### Crystals that contain titanium: minimum direct gaps

Calculations with HSE03 in VASP gave the minimum direct gaps of the 7 crystals that contain titanium listed here. The geometries used here came from an earlier relaxation with PBE+D3(BJ). Unlike the other columns, the mean atomic mass was derived from the formula rather than calculated.

| crystal | structure | minimum direct gap (eV) | mean atomic mass (u) |
|---|---|---|---|
| ZrTi3N4Cl4 | Cmm2 | 1.610 | 36.1 |
| TiCl4 | P2/c | 3.451 | 37.9 |
| Ti3SnN4Cl4 | Cmm2 | 2.099 | 38.3 |
| HfTiS4 | P-3m1 | 0.974 | 59.1 |
| Hf2TiS6 | C2/m | 1.034 | 66.4 |
| HfTi3N4Cl4 | Cmm2 | 1.611 | 43.3 |
| Hf2TiSnS8 | Pm | 1.239 | 65.0 |

TiCl4 showed the largest minimum direct gap in the table (3.451 eV), while the smallest minimum direct gap, 0.974 eV, was found for HfTiS4. The crystals with the higher mean atomic mass generally had the smaller minimum direct gap. An exception was Ti3SnN4Cl4: its mean atomic mass of 38.3 u was higher than the 36.1 u of ZrTi3N4Cl4, yet its minimum direct gap, 2.099 eV, was larger than that of ZrTi3N4Cl4, 1.610 eV. With a mean atomic mass of 37.9 u, TiCl4 was close to Ti3SnN4Cl4 (38.3 u), but its minimum direct gap of 3.451 eV differed clearly from the 2.099 eV of Ti3SnN4Cl4.